Using FLEUR at the PW91 level, the effective hole mass and minimum direct gap were obtained for 6 crystals that contain bismuth. They are listed below. The crystal structures had previously been relaxed with PBEsol. The mean atomic mass needs no calculation beyond the formula itself. Bear in mind that some of these crystals exist only on paper, and calculations like these cannot tell whether all of them can be made.

```
crystal    structure  hole mass (mₑ)  mean atomic mass (u)  minimum direct gap (eV)
AlBiO3           R3c            1.56                 56.79                      3.1
LuAl2BiO6      Fm-3m            0.90                 53.39                      2.6
Bi2SeO2       I4/mmm            0.49                105.79                      1.5
Bi2SeCl2O      P-4m2            0.65                 97.31                      1.5
Na2NbBiO6        R-3            3.94                 44.39                      1.6
BiF3       ReO3 type            0.28                 66.49                      3.1
```

The effective hole mass ranges from 0.28 mₑ for BiF3 to 3.94 mₑ for Na2NbBiO6. On the whole, the mean atomic mass is lower where the effective hole mass is larger. The tendency does not hold for AlBiO3 and LuAl2BiO6. Although AlBiO3 has the larger effective hole mass of the two (1.56 mₑ, 0.90 mₑ), its mean atomic mass of 56.79 u is higher than the 53.39 u of LuAl2BiO6.